The table below collects the Poisson's ratio and density for 8 crystals of space group I4/mmm, computed with MACE-MPA-0 in MACE 0.3.16. The mean atomic mass column isn't a calculated result, since it simply follows from the formula.

```
crystal,Poisson's ratio,mean atomic mass (u),density (g/cm³)
CuIr2,0.29,149.33,17.98
MnFePt6,0.33,160.16,17.63
Ta3Nb3Co4Cu2,0.37,98.70,11.32
Co3Ni,0.27,58.87,8.93
Al8Co4Ni2PtRh,0.30,54.19,7.32
In3Sn,0.44,115.79,7.04
Ba2SrCaTi4O12,0.26,39.29,5.20
VAl3,0.23,32.97,3.85
```

As a rough rule in this table, a higher Poisson's ratio goes along with a higher mean atomic mass, with some exceptions. Not every pair fits. With 0.37, Ta3Nb3Co4Cu2 has a higher Poisson's ratio than CuIr2 (0.29), and still its mean atomic mass of 98.70 u is lower than that of CuIr2, 149.33 u. Nothing in the table has a Poisson's ratio above that of In3Sn, 0.44, or below that of VAl3, 0.23. Here the calculations say nothing about whether each crystal can be made. Some of them exist only on paper.